## Results for point defects in crystals that contain titanium: density of states near the Fermi level and change in volume per atom

This table gives calculated values, not measured ones: the density of states near the Fermi level and change in volume per atom of 7 point defects in crystals that contain titanium, obtained with PBEsol in the unnamed plane-wave code.

```
crystal	crystal structure	defect	DOS within 0.4 eV of the Fermi level (states/eV per atom)	change in volume (%)
TiN	rock salt	12.5% Pd	0.56	3.080
TiAl2	I4_1/amd	Ta-doped, cell of 24 atoms	0.47	0.178
Hf2Ti4C3N3	Cm	25% Fe	0.35	-2.328
ZrTiSn2	Pmn2_1	As-doped, cell of 32 atoms	0.56	-1.048
TiCdNi	P-62m	11.1% Au	0.90	1.594
Ti2N	I4_1/amd	25% V	0.56	-3.758
HfTiN2	P-6m2	Sn-doped, cell of 36 atoms	0.32	1.829
```

Across these crystals, knowing the density of states near the Fermi level tells little about the change in volume per atom. The highest density of states near the Fermi level belongs to TiCdNi with 11.1% Au (0.90 states/eV per atom), the lowest to Sn-doped HfTiN2 (0.32 states/eV per atom).